## Table of minimum direct gaps for crystals that contain indium

For 7 crystals that contain indium, the minimum direct gaps were calculated with evGW0@r2SCAN using VASP. The results are collected in the following table. All calculations used structures that had previously been relaxed with HSE06. The mean atomic mass in the table is not a calculated result but follows directly from the chemical formula.

| crystal | structure | minimum direct gap (eV) | mean atomic mass (u) |
|---|---|---|---|
| In2Ag2TeSe3 | C2 | 0.75 | 101.2 |
| Ga3In2As5 | Imm2 | 0.87 | 81.3 |
| Ga4InSb4P | I-4 | 1.03 | 91.2 |
| GaInAsP | Pmm2 | 1.24 | 72.6 |
| AlGa4InN6 | Cmmm | 2.48 | 42.1 |
| La2ScInO6 | C2/m | 6.38 | 53.4 |
| ScInB2O6 | R-3 | 7.04 | 27.7 |

Crystals with a higher mean atomic mass tend to have a smaller minimum direct gap, although the relation is not strict. The trend does not hold for all pairs. The mean atomic mass of Ga4InSb4P is higher than that of Ga3In2As5 (91.2 u against 81.3 u), but its minimum direct gap is larger (1.03 eV against 0.87 eV).